# Films that contain phosphorus, with minimum direct gap, electron affinity and ionisation energy

For each of 13 films that contain phosphorus, minimum direct gap, electron affinity and ionisation energy are given. These were obtained with vdW-DF-C09, run in SIESTA. Relaxation of the structures was done earlier, with PBEsol, a different method.

| crystal | crystal structure | film | minimum direct gap (eV) | electron affinity (eV) | ionisation energy (eV) |
|---|---|---|---|---|---|
| AlB3PN3(010) | Cm | 7.0 Å | 0.9 | 4.259 | 5.097 |
| GaIn2AsP2(010) | Imm2 | 12.3 Å | 1.0 | 3.868 | 4.877 |
| Ga2PN(11-20) | P3m1 | 7.0 Å | 1.1 | 4.121 | 5.257 |
| Al2Ga2P3Cl3(100) | C2 | 20.5 Å | 1.3 | 4.258 | 5.501 |
| Al3Ga2AsP4(11-20) | R3m | 5.8 Å | 0.4 | 5.032 | 5.382 |
| AlGa3AsP3(11-20) | R3m | 9.7 Å | 1.3 | 4.369 | 5.221 |
| Ga2AsP(110) | – | 8 Å, As at the surface | 1.6 | 4.026 | 5.004 |
| GaP(110) | – | 8 Å, P at the surface | 1.8 | 4.185 | 5.332 |
| Bi4PClO4(010) | C2/m | 7.7 Å | 1.0 | 3.471 | 4.471 |
| Ga3AsP2(100) | I-4m2 | 7.8 Å | 1.5 | 4.049 | 5.095 |
| InBAsP(11-20) | P3m1 | 3.7 Å | 1.1 | 4.292 | 5.369 |
| Ga3SbP2(11-20) | P3m1 | 8.0 Å | 1.2 | 3.989 | 4.863 |
| CdSnP2(11-20) | R3m | 8.3 Å | 0.7 | 4.485 | 5.050 |

A higher ionisation energy mostly goes with a larger electron affinity here. The trend is not followed by GaP(110) and CdSnP2(11-20). The ionisation energy of GaP(110) is higher (5.332 eV, against 5.050 eV for CdSnP2(11-20)), while the electron affinity of GaP(110), at 4.185 eV, is smaller than the 4.485 eV of CdSnP2(11-20). Another exception is given by Al2Ga2P3Cl3(100) and AlGa3AsP3(11-20). The ionisation energy of Al2Ga2P3Cl3(100) is higher, at 5.501 eV against 5.221 eV, but its electron affinity of 4.258 eV is smaller than that of AlGa3AsP3(11-20), which is 4.369 eV. At 5.501 eV, the ionisation energy of Al2Ga2P3Cl3(100) is the highest in the table. The lowest is that of Bi4PClO4(010), at 4.471 eV.